A table of effective electron mass and effective hole mass for crystals of three elements

We calculated the effective electron mass and effective hole mass of 11 crystals of three elements with AM05, using Quantum ESPRESSO 7.5. The results are shown in the table below. These calculations did not relax the structures themselves. The structures had already been relaxed with PBE. The mean atomic mass is not a result of the calculations. It follows directly from the chemical formula.

```
crystal            electron mass (mₑ)  hole mass (mₑ)  mean atomic mass (u)
Ga4As3P (Cm)                     0.03             0.1                    67
Al3Ga2As5 (I-4m2)                0.07             0.1                    60
Lu2InN3 (Immm)                   0.36             0.6                    84
LuYO3 (P3m1)                     0.46             0.8                    62
ScBi3O6 (P-3m1)                  0.56             1.6                    77
YTaO4 (P2_1)                     1.56             1.8                    56
TiSiO4 (Cmmm)                    0.80             1.8                    23
Si3GeO8 (P3)                     0.66             1.9                    24
SiGeO4 (P6_3)                    0.56             2.2                    27
SiGe3O8 (P3)                     0.52             2.4                    31
HgSO4 (F-43m)                    0.43             6.5                    49
```

As a rule, crystals with a higher mean atomic mass have a smaller effective hole mass, though the rule does not hold in every case. One exception is given by HgSO4 and TiSiO4, with values of mean atomic mass of 49 u and 23 u and values of effective hole mass of 6.5 mₑ and 1.8 mₑ. Here the crystal with the higher mean atomic mass, HgSO4, has the larger effective hole mass.